**Crystals that contain oxygen, calculated mean nearest-neighbour distance and formation energy**

For 14 crystals that contain oxygen we have calculated the mean nearest-neighbour distance and formation energy with SevenNet-l3i5, and the runs were done in SevenNet. The results are tabulated below. The column of mean atomic mass comes from the chemical formula, not from the calculations.

| crystal | mean atomic mass (u) | mean nearest-neighbour distance (Å) | formation energy (eV/atom) |
|---|---|---|---|
| ZrHfO4 (Pmmn) | 55.6 | 2.08 | −3.401 |
| MgTi2O5 (Pmmn) | 25.0 | 1.87 | −2.864 |
| LaScTaNbO8 (Cm) | 48.8 | 1.99 | −3.052 |
| Ba2NbSnO6 (P4/mmm) | 58.2 | 2.26 | −2.456 |
| LaLuSc2O6 (I-42m) | 50.0 | 2.13 | −3.399 |
| BaSrHfTiO6 (Pmm2) | 54.7 | 2.13 | −3.237 |
| LaNbO4 (P2/c) | 49.3 | 2.02 | −3.092 |
| Hf2TaGeO8 (Pmm2) | 61.5 | 2.00 | −2.724 |
| BaSrZrNbO6 (F-43m) | 50.5 | 2.24 | −2.964 |
| Zr2N2O (C2/m) | 45.3 | 2.16 | −2.024 |
| TiRuO4 (Cmmm) | 35.5 | 1.98 | −1.949 |
| ScInSiGeO7 (P1) | 33.9 | 1.77 | −2.387 |
| ScHfTiCuO6 (R3) | 43.1 | 1.99 | −2.816 |
| ZrSiGe2O8 (Amm2) | 32.7 | 1.87 | −2.138 |

On the whole, crystals with a larger mean nearest-neighbour distance also have a higher mean atomic mass. The tendency is not without exceptions. Compare Zr2N2O and Hf2TaGeO8. Although Zr2N2O has the larger mean nearest-neighbour distance (2.16 Å, with 2.00 Å for Hf2TaGeO8), its mean atomic mass is lower, at 45.3 u against 61.5 u.

A caution: some of these crystals exist only on paper, and calculations like these cannot show whether they can be made.